### Table of ionisation energy and band gap for films that contain silicon

This table lists the ionisation energy and band gap of 7 films that contain silicon. All values were calculated with SCAN in GPAW. Before these calculations, the structures had been relaxed with PBEsol.

```
crystal       crystal structure              film  ionisation energy (eV)  band gap (eV)
SiO2(0001)               P3_221            16.4 Å                   8.709          4.430
Si2Ge(11-20)              P-3m1   5.8 Å, H-capped                   4.970          1.706
SiGeO4(100)             P-42_1m             8.6 Å                   8.867          3.571
Si5Sn(11-20)               P3m1   5.9 Å, H-capped                   5.029          1.718
Si3Ge4C(010)                 Cm             3.8 Å                   5.143          0.608
SiC(10-10)             wurtzite  13.3 Å, H-capped                   5.147          2.981
CsSi(001)                  Cmcm             7.8 Å                   2.324          0.402
```

In most cases a larger band gap goes with a higher ionisation energy. SiO2(0001) and SiGeO4(100) break the pattern. SiO2(0001) has the larger band gap, at 4.430 eV against 3.571 eV. Its ionisation energy, 8.709 eV, is lower than the 8.867 eV of SiGeO4(100).